To get a feel for how such data can be read, we start from a table of 8 crystals that contain zinc. Their formation energy, volume per atom and maximum atomic spin moment were calculated with PBE in VASP.

| crystal | formation energy (eV/atom) | volume per atom (Å³) | max. spin moment of an atom (μB) |
|---|---|---|---|
| Mn7Zn6Ge2 (Fd-3m) | 0.07 | 14.2 | 3.01 |
| ZnCdFeNi (Pmm2) | 0.16 | 14.4 | 2.67 |
| CsZnFe12 (Fm-3c) | 0.47 | 14.6 | 2.58 |
| Zn4Fe2SiGe (P-3m1) | 0.16 | 14.7 | 2.25 |
| Zr2VZn3 (R-3m) | -0.17 | 17.0 | 1.29 |
| Zn2NiPt3 (C2/m) | -0.40 | 14.2 | 0.52 |
| Zn2CuO3 (P3m1) | -1.07 | 12.2 | 0.15 |
| Zr3ZnNi2 (Fd-3m) | -0.31 | 17.0 | 0.00 |

Reading down the column, we find that the formation energy is highest for CsZnFe12, at 0.47 eV/atom, and lowest for Zn2CuO3, at -1.07 eV/atom. There is a clear trend between the maximum atomic spin moment and the formation energy. On the whole, the crystals with a larger maximum atomic spin moment also show a higher formation energy.

Not every pair follows the trend, however. Mn7Zn6Ge2 has a larger maximum atomic spin moment than CsZnFe12, with 3.01 μB compared with 2.58 μB, but its formation energy of 0.07 eV/atom is lower than the 0.47 eV/atom of CsZnFe12. It can also help to split the table into groups. The 3 crystals that contain iron have a mean formation energy of 0.26 eV/atom, while the rest have a mean of -0.38 eV/atom.